Reading a table of density of states near the Fermi level and defect formation energy for point defects in crystals that contain gold

Here we look at 7 point defects in crystals that contain gold. For each one, the density of states near the Fermi level and defect formation energy were computed with PBE, using GPAW 26.7.0, and the results are collected in the table.

| crystal | crystal structure | defect | DOS within 0.4 eV of the Fermi level (states/eV per atom) | defect formation energy (eV) |
|---|---|---|---|---|
| CuAu | P4/mmm | Au vacancy, cell of 31 atoms | 0.3 | 0.9 |
| TiAu | P4/nmm | Ti-on-Au antisite, cell of 32 atoms | 0.8 | 2.2 |
| AlAuPt10P2 | Pmmm | P vacancy, cell of 27 atoms | 0.7 | 2.8 |
| Cu2AuSn | Amm2 | Au vacancy, cell of 31 atoms | 0.3 | 0.2 |
| AuSn | NiAs type | B interstitial, cell of 33 atoms | 0.4 | 2.7 |
| SrAu2 | P6/mmm | Au interstitial, cell of 37 atoms | 0.3 | 1.7 |
| LuInAu2 | Heusler | Lu-on-Au antisite, cell of 32 atoms | 0.4 | 1.0 |

As a rough rule, crystals with a higher density of states near the Fermi level also tend to have a higher defect formation energy. The Ti-on-Au antisite in TiAu and the P vacancy in AlAuPt10P2 run against this tendency. The Ti-on-Au antisite in TiAu has the higher density of states near the Fermi level of the two (0.8 states/eV per atom and 0.7 states/eV per atom), while its defect formation energy is lower (2.2 eV and 2.8 eV). Of all the crystals listed, the P vacancy in AlAuPt10P2 has the highest defect formation energy and the Au vacancy in Cu2AuSn the lowest defect formation energy, with 2.8 eV and 0.2 eV. We treat the defects as neutral, and their energies are given for atoms exchanged with the pure elements.